# Computed electron affinity, mean nearest-neighbour distance, maximum atomic spin moment and surface energy for films that contain gadolinium

The entries in the table are the electron affinity, mean nearest-neighbour distance, maximum atomic spin moment and surface energy of 11 films that contain gadolinium, computed with PBEsol in VASP.

\begin{tabular}{lrrrrrr}
\hline
crystal & crystal structure & film & electron affinity (eV) & mean nearest-neighbour distance (Å) & max. spin moment of an atom (μB) & surface energy (J/m²) \\
\hline
GdY2N3(11-20) & P-3m1 & 3.4 Å & 1.87 & 2.15 & 6.773 & 1.66 \\
LaGdO3(11-20) & P3m1 & 3.8 Å & 1.59 & 2.17 & 6.768 & 1.00 \\
KGdO2(11-20) & R-3m & 3.5 Å & 1.41 & 2.22 & 6.763 & 0.85 \\
GdN(110) & rock salt & 7.0 Å & 1.93 & 2.24 & 6.795 & 1.85 \\
Gd2SeO2(101) & I4/mmm & 3.6 Å & 2.36 & 2.28 & 6.769 & 0.72 \\
Gd2O3(0001) & P-3m1 & 17.5 Å & 2.85 & 2.30 & 6.778 & 0.86 \\
NaGdSeS(11-20) & R3m & 4.1 Å & 3.45 & 2.64 & 6.796 & 0.66 \\
GdCl3(0001) & P6\_3/m & 6.1 Å & 5.32 & 2.68 & 6.787 & 0.44 \\
KGdS2(11-20) & R-3m & 8.1 Å & 2.89 & 2.75 & 6.784 & 0.71 \\
RbGdS2(11-20) & R-3m & 6.1 Å & 2.85 & 2.81 & 6.772 & 0.73 \\
RbGdSe2(11-20) & R-3m & 8.4 Å & 3.07 & 2.92 & 6.791 & 0.56 \\
\hline
\end{tabular}

There is a general tendency in the table for the mean nearest-neighbour distance to be larger when the electron affinity is larger. The trend does not hold for NaGdSeS(11-20) and RbGdS2(11-20). With 3.45 eV, NaGdSeS(11-20) has the larger electron affinity (against 2.85 eV for RbGdS2(11-20)), but its mean nearest-neighbour distance is smaller: 2.64 Å against 2.81 Å. Another case of this kind is GdY2N3(11-20) compared with KGdO2(11-20). Although the electron affinity of GdY2N3(11-20) (1.87 eV) is larger than that of KGdO2(11-20) (1.41 eV), the mean nearest-neighbour distance of GdY2N3(11-20) (2.15 Å) is smaller than that of KGdO2(11-20) (2.22 Å). Of the crystals listed, RbGdSe2(11-20) has the largest mean nearest-neighbour distance, 2.92 Å, and GdY2N3(11-20) the smallest, 2.15 Å.